Listed here are the maximum atomic spin moment and gap between filled and empty levels of 6 selenium-doped crystals that contain iodine, as obtained from PBE calculations run in GPAW 26.7.0.

```
crystal     crystal structure                      defect  max. spin moment of an atom (μB)  gap between filled and empty levels (eV)
Cs2SnI3Br3               Fmm2  Se-doped, cell of 36 atoms                              0.28                                      0.36
KIO4                   I4_1/a  Se-doped, cell of 24 atoms                              0.14                                      0.14
CsCu2I3                  Cmcm  Se-doped, cell of 24 atoms                              0.16                                      0.11
KI                  rock salt  Se-doped, cell of 32 atoms                              0.34                                      0.00
RbI                 CsCl type  Se-doped, cell of 32 atoms                              0.32                                      0.00
CsRb3ICl3               Pm-3m  Se-doped, cell of 32 atoms                              0.34                                      0.00
```

There is a tendency for the maximum atomic spin moment to be smaller when the gap between filled and empty levels is larger. Compare Se-doped Cs2SnI3Br3 with Se-doped KIO4. The gap between filled and empty levels of Se-doped Cs2SnI3Br3 is larger (0.36 eV against 0.14 eV), while its maximum atomic spin moment is larger (0.28 μB against 0.14 μB), contrary to the tendency.